Calculated band gap and volume per atom in crystals of space group Fm-3m

Calculated band gap and volume per atom are given here for 14 crystals of space group Fm-3m. The method is vdW-DF, and the program is SIESTA 5.4.2. Mean atomic masses come from the chemical formula alone.

```
crystal    mean atomic mass (u)  band gap (eV)  volume per atom (Å³)
Rb2PdBr6                  84.09            0.3                  33.0
CaMg3                     28.25            0.0                  26.4
SrMg3                     40.13            0.0                  29.0
Mg2ZrTiO6                 28.37            1.2                  12.8
Cs2PtF6                   63.88            2.6                  20.5
Ba3WS6                    78.82            0.2                  30.6
Rb2SnBr6                  85.45            0.8                  35.7
YMg3                      40.46            0.0                  24.9
Rb2TeBr6                  86.44            1.8                  36.7
Ba2HfTiO6                 59.70            2.3                  14.3
Sr2ZrTiO6                 41.03            2.4                  13.7
Ca2ZrTiO6                 31.52            2.4                  13.2
Ba3WO6                    69.18            2.6                  18.4
LaMg3                     52.96            0.0                  27.1
```

The mean atomic mass and the volume per atom tend to rise together in this table. One exception is Sr2ZrTiO6. Its mean atomic mass of 41.03 u exceeds the 28.25 u of CaMg3. Its volume per atom, 13.7 Å³, is nevertheless smaller than the 26.4 Å³ of CaMg3. Another departure from the tendency involves Ba3WO6 and SrMg3. Of the two, Ba3WO6 has the higher mean atomic mass (69.18 u versus 40.13 u). Its volume per atom is smaller, however, with 18.4 Å³ versus 29.0 Å³ for SrMg3. The volume per atom is largest for Rb2TeBr6 (36.7 Å³). It is smallest for Mg2ZrTiO6 (12.8 Å³).